### Crystals of space group Fm-3m: band gap and effective electron mass

For 6 crystals of space group Fm-3m, the band gap and effective electron mass are given in the following table. The values were obtained from calculations with LDA in FLEUR MaX-R8.1. For the relaxation of the crystal structures, which was done before these calculations, PBEsol had been used. The mean atomic mass in the table is not a result of the calculations. It follows directly from the formula.

```
crystal    band gap (eV)  mean atomic mass (u)  electron mass (mₑ)
NaTi2BiO6          1.477                  42.4               0.287
Ba2AlSbO6          1.494                  51.9               0.245
Ba2TiPbO6          1.566                  62.6               0.368
Mg2FeH6            1.736                  12.3               0.746
SrCaSn2O6          1.465                  46.1               0.208
Cs2MgZnF6          5.266                  46.9               0.472
```

When the crystals are compared in pairs, the one with the larger effective electron mass usually also has the larger band gap. The trend does not hold everywhere. Compared with Ba2AlSbO6, NaTi2BiO6 has a larger effective electron mass (0.287 mₑ against 0.245 mₑ), but its band gap is smaller (1.477 eV against 1.494 eV).